All values in the table come from PBE+D3(BJ) calculations in GPAW, and they cover the lattice parameter a and effective hole mass of 6 crystals of space group Pmn2_1 that contain sulfur.

| crystal | a (Å) | hole mass (mₑ) |
|---|---|---|
| W2SeS3 | 3.1837 | 0.682 |
| WMoSe3S | 3.2445 | 0.826 |
| W2Se3S | 3.2457 | 0.780 |
| WMoTe2SeS | 3.3476 | 1.116 |
| AlGaS3 | 3.6794 | 1.184 |
| BiSbS2Br2 | 3.9765 | 0.886 |

- On the whole, the effective hole mass rises with the lattice parameter a in this table.
- Compare W2Se3S with WMoSe3S. The lattice parameter a of W2Se3S is larger (3.2457 Å against 3.2445 Å), and still its effective hole mass of 0.780 mₑ is smaller than that of WMoSe3S, which is 0.826 mₑ.
- Of all the crystals here, BiSbS2Br2 has the largest lattice parameter a (3.9765 Å) and W2SeS3 the smallest (3.1837 Å).